## Worked example with crystals that contain potassium and their effective electron mass and density

For this exercise we took 13 crystals that contain potassium and calculated their effective electron mass and density with SCAN, using GPAW 26.7.0. The results are in the table. The mean atomic mass depended only on the formula, so it was not part of the calculated results.

```
crystal          structure  electron mass (mₑ)  mean atomic mass (u)  density (g/cm³)
KCNO                   R3m                 0.7                    20            1.742
KCl              rock salt                 0.4                    37            2.040
K3SF                 Pm-3m                 0.3                    34            2.251
KNO3                   R3m                 2.6                    20            2.268
KBr              rock salt                 0.4                    60            2.790
K3TeF                Pm-3m                 0.3                    53            3.062
KZnP                 P-6m2                 0.5                    45            3.128
KI               rock salt                 0.3                    83            3.142
KPbCl3    cubic perovskite                 0.3                    71            3.307
KZnAs                P-6m2                 0.1                    60            3.812
KNbO3                  R3m                 0.9                    36            4.635
K2TaNbO6               R3m                 0.6                    45            5.827
KTaO3     cubic perovskite                 0.4                    54            7.040
```

Looking down the effective electron mass column, we found the largest value for KNO3 (2.6 mₑ) and the smallest for KZnAs (0.1 mₑ). The mean atomic mass and the effective electron mass tended to move in opposite directions. Crystals whose mean atomic mass was higher mostly had an effective electron mass that was smaller. Not all crystals followed this. Compared with K3SF, KBr had a higher mean atomic mass, 60 u against 34 u, and still a larger effective electron mass, 0.4 mₑ against 0.3 mₑ. We found a further exception when we compared KI with KZnAs. The mean atomic mass of KI was higher, at 83 u against 60 u, while its effective electron mass was larger, at 0.3 mₑ against 0.1 mₑ. Averaged over the 5 crystals that contain oxygen, the effective electron mass was 1.0 mₑ. Averaged over the others, it was 0.3 mₑ.